The calculations used PET-MAD-S 1.6 as implemented in UPET 0.3.1. They were carried out for 12 point defects in crystals that contain silicon. The table gives the resulting change in volume per atom and distance to the site's neighbours.

```
crystal     crystal structure                                                               defect  change in volume (%)  mean distance to neighbours (Å)
SiSn                       Cm                                            B-doped, cell of 32 atoms                  -2.7                             2.29
SrAuSi3                  I4mm                                           Pd-doped, cell of 25 atoms                  -0.9                             2.45
Si2GeSnC2                P3m1                                           Ga-doped, cell of 24 atoms                  -0.4                             2.33
W2MoSi4Ge2               Fmm2                                           Ti-doped, cell of 27 atoms                   0.2                             2.64
Li2Si                    R-3m                                           Cd-doped, cell of 24 atoms                   0.3                             2.92
Ta2Si                  I4/mcm                                                             12.5% As                   0.3                             2.64
AlCo2Si2                P-3m1                                           As-doped, cell of 45 atoms                   0.6                             2.59
ZnSiSb2                   R3m                                           Sn-doped, cell of 52 atoms                   1.0                             2.86
Si3GeSnC3                P3m1                                                              16.7% N                   1.0                             2.06
PdPtSi2                Pmc2_1                                                             12.5% Ge                   1.2                             2.64
Ti4Si3Ge                 Fmmm                                           Zr-doped, cell of 32 atoms                   1.5                             2.85
SiGeO4                   Cmmm  In-doped, +1.6% biaxial strain in the (001) plane, cell of 24 atoms                   2.8                             2.06
```

A crystal's distance to the site's neighbours gives no clear hint of its change in volume per atom in this set.